The table below gives the formation energy and mean nearest-neighbour distance of 12 crystals that contain nitrogen, calculated with r2SCAN+rVV10 in VASP. Mean atomic masses are included for reference. They are fixed by the composition and do not come from the calculations.

```
crystal   structure  formation energy (eV/atom)  mean nearest-neighbour distance (Å)  mean atomic mass (u)
BN              R3m                       -1.45                                1.445                  12.4
AlB5P3N3       Amm2                       -0.20                                1.613                  18.0
AlP2N3        P-3m1                       -0.06                                1.799                  21.8
B2AsN         P-4m2                       -0.01                                1.781                  27.6
AlGaPN          R3m                       -0.53                                2.029                  35.4
ScAlInN3       P3m1                       -1.18                                2.174                  38.1
TiNbCN         P3m1                       -1.23                                2.163                  41.7
TiMoN2        P-3m1                       -1.21                                2.135                  43.0
LuMgNO       P4/mmm                       -2.49                                2.230                  57.3
HfN       rock salt                       -2.07                                2.252                  96.2
TaMoN        P4/nmm                       -0.94                                2.194                  97.0
TaN         WC type                       -1.43                                2.226                  97.5
```

- The largest mean nearest-neighbour distance in the table belongs to HfN (2.252 Å). The smallest mean nearest-neighbour distance belongs to BN (1.445 Å).
- On balance, a higher mean atomic mass goes with a larger mean nearest-neighbour distance in this set.
- One departure from the trend involves TiMoN2 and ScAlInN3. The mean atomic mass is 43.0 u for TiMoN2 and 38.1 u for ScAlInN3, whereas the mean nearest-neighbour distance is 2.135 Å and 2.174 Å respectively, so the mean nearest-neighbour distance of TiMoN2 is smaller despite its higher mean atomic mass.
- The comparison of TaMoN with LuMgNO gives a further counter-example. The mean atomic mass of TaMoN is higher (97.0 u versus 57.3 u), yet its mean nearest-neighbour distance is smaller, at 2.194 Å as opposed to 2.230 Å.